## Crystals that contain selenium compared by density and mean nearest-neighbour distance

For 19 crystals that contain selenium, density and mean nearest-neighbour distance were computed using MACE-MPA-0 in MACE, and the results are collected below.

```
crystal       structure  density (g/cm³)  mean nearest-neighbour distance (Å)
ZnCu2GeSe4          I-4            5.331                               2.4341
NbPtSe2S2          Imm2            6.498                               2.4531
In2CuSe3Br           P1            4.966                               2.4976
HfW3Se8              P1            9.260                               2.5271
ZrHfTi2Se8         P422            5.984                               2.5473
ZrSe2             I-42d            3.753                               2.5516
SiGeSn2Se8         Pmmm            5.160                               2.5852
LuYSe2F2           R-3m            5.954                               2.5959
LaAuSe2            Pnnm            7.107                               2.6060
NaLiNb2Se6          R32            4.726                               2.6075
Ge2BiSbTeSe4         Cm            5.704                               2.6698
ZrSe2            P2_1/c            5.873                               2.6921
KIn2AgSe4           I-4            4.488                               2.7092
Cd4TeSeS2         I-4m2            6.345                               2.7445
Zr2HfSe6           Immm            6.624                               2.7754
MgSn3Se4          Pm-3m            5.514                               2.9705
Sn7Se5S2           R-3m            5.681                               2.9846
Sr3GeSe            P3m1            3.824                               3.1416
Pb4Te3Se         P4/mmm            7.835                               3.2037
```

At 3.2037 Å, the mean nearest-neighbour distance of Pb4Te3Se is the largest in the set, while ZnCu2GeSe4 sits at the bottom with 2.4341 Å. Here the density gives no useful hint about the mean nearest-neighbour distance. With densities of 3.753 g/cm³ and 3.824 g/cm³, ZrSe2 (I-42d) and Sr3GeSe are close, but their mean nearest-neighbour distances of 2.5516 Å and 3.1416 Å are not.